## Results for crystals that contain copper: elastic constant C13, bulk modulus, elastic constant C11 and volume per atom

For each of 13 crystals that contain copper, the table lists the elastic constant C13, bulk modulus, elastic constant C11 and volume per atom. These are computed values, obtained with PET-MAD-S 1.6 as implemented in UPET.

| crystal | structure | C13 (GPa) | bulk modulus (GPa) | C11 (GPa) | volume per atom (Å³) |
|---|---|---|---|---|---|
| Cu2HgPbTe4 | I-42m | 39 | 43.7 | 52.52 | 31.39 |
| NaCuI2 | P4/mmm | 19 | 30.8 | 53.92 | 27.55 |
| CuAgCl2 | P4/mmm | 46 | 53.2 | 59.67 | 19.11 |
| Rb2CuBiCl6 | P4/mmm | 20 | 30.6 | 61.93 | 29.26 |
| Cu2AuAsTe4 | P-42m | 46 | 53.0 | 65.60 | 28.19 |
| CuSn | NiAs type | 80 | 76.1 | 76.18 | 18.76 |
| MgCu2GeSe4 | I-42m | 50 | 59.2 | 77.18 | 22.70 |
| Cu2AgAuSn2 | I4mm | 77 | 84.6 | 107.54 | 18.30 |
| CaZn3Cu2 | P6/mmm | 63 | 76.0 | 110.76 | 16.00 |
| CuAuGe2 | P-3m1 | 67 | 103.0 | 133.96 | 17.31 |
| AlCuAu2 | I-4m2 | 107 | 138.0 | 160.92 | 15.23 |
| Ga2CuSnN4 | P-6m2 | 93 | 178.7 | 315.78 | 12.04 |
| CuIr | WC type | 140 | 221.7 | 409.75 | 13.19 |

The bulk modulus ranges from 30.6 GPa for Rb2CuBiCl6 to 221.7 GPa for CuIr. In most cases, the crystals with a higher elastic constant C13 are also those with a higher bulk modulus. The tendency does not hold for CuSn and CuAuGe2. With 80 GPa against 67 GPa, CuSn has the higher elastic constant C13, but with 76.1 GPa against 103.0 GPa, its bulk modulus is lower.